### Crystals of space group Cm: band gap, formation energy, volume per atom and effective electron mass

Each row of the table belongs to one of 19 crystals of space group Cm and shows its band gap, formation energy, volume per atom and effective electron mass, as SIESTA 5.4.2 calculates them with PW91.

```
crystal        band gap (eV)  formation energy (eV/atom)  volume per atom (Å³)  electron mass (mₑ)
Li4SiGeO6               3.86                     -2.2292                  10.7               0.584
BaPb3S2O10              3.27                     -1.5795                  17.1               0.800
BaPbSO5                 3.21                     -1.8434                  17.5               0.800
Ba3PbS2O10              3.18                     -2.1023                  17.8               1.348
ScGa3O6                 2.37                     -2.3005                  11.6               0.289
Al2GaInO6               2.24                     -2.3249                  11.2               0.283
Mg6ZnCdO8               2.09                     -2.4428                  12.9               0.291
ScAlIn2O6               2.03                     -2.3288                  12.3               0.290
AlInO3                  1.79                     -2.1714                  11.6               0.244
Mg3CdO4                 1.78                     -2.2678                  13.5               0.273
ScIn3O6                 1.38                     -2.0291                  13.5               0.232
Al4In2As5P              1.11                     -0.4484                  25.1               0.085
Al4Ga2As5P              1.10                     -0.4984                  23.4               0.151
Cs2Rb2Se3S3             0.87                     -0.9826                  35.7               0.631
ZnBe2Cd4HgSe8           0.77                     -0.5551                  25.7               0.094
Rb2K2Se3S3              0.72                     -0.9204                  32.1               0.530
Zn3CdO4                 0.45                     -1.3666                  13.4               0.098
Ga4As3P                 0.41                     -0.3762                  23.3               0.028
CdSn3O4                 0.40                     -1.0601                  17.6               0.437
```

The volume per atom ranges from 10.7 Å³ for Li4SiGeO6 to 35.7 Å³ for Cs2Rb2Se3S3. When we move to crystals whose volume per atom is larger, the formation energy mostly becomes higher too.

The tendency does not hold for Mg6ZnCdO8 and Li4SiGeO6. Although Mg6ZnCdO8 has a larger volume per atom (12.9 Å³ against 10.7 Å³), its formation energy is lower than that of Li4SiGeO6 (-2.4428 eV/atom against -2.2292 eV/atom). A similar volume per atom, 17.8 Å³ for Ba3PbS2O10 and 17.6 Å³ for CdSn3O4, does not bring a similar formation energy. The values are -2.1023 eV/atom and -1.0601 eV/atom. Crystals that contain selenium, 3 in this table, reach a mean volume per atom of 31.2 Å³, while the others average 15.8 Å³.